Here are 10 crystals of space group P3m1 that contain sulfur. We calculated their longitudinal speed of sound, Young's modulus, elastic constant C11 and maximum zone-centre phonon frequency without LO shift with Stillinger-Weber, using LAMMPS.

```
crystal      longitudinal speed of sound (km/s)  Young's modulus (GPa)  C11 (GPa)  max. phonon at Γ, no LO shift (cm⁻¹)
Zn4Hg4Te5S3                               3.573                  51.93       86.7                                 433.4
Hg2SeS                                    3.313                  57.04       89.8                                 338.7
Zn4Cd4Te5S3                               4.101                  64.66       91.8                                 438.2
Cd3TeS2                                   4.193                  76.02       92.8                                 361.9
Hg4SeS3                                   3.461                  60.85       96.0                                 344.8
Cd2SeS                                    4.448                  89.05      107.1                                 363.1
Zn6CdHgS8                                 5.037                  77.20      124.5                                 461.4
Zn2CdHgS4                                 4.879                  86.39      133.8                                 449.4
Zn5Cd3S8                                  5.389                  92.94      138.4                                 456.1
Zn4TeS3                                   5.840                  96.66      188.4                                 449.1
```

Put the elastic constant C11 next to the Young's modulus. Mostly, when one goes up, so does the other. Here's an exception. The elastic constant C11 of Hg4SeS3, 96.0 GPa, is higher than the 91.8 GPa of Zn4Cd4Te5S3. Even so, the Young's modulus of Hg4SeS3 is lower: 60.85 GPa, where Zn4Cd4Te5S3 has 64.66 GPa.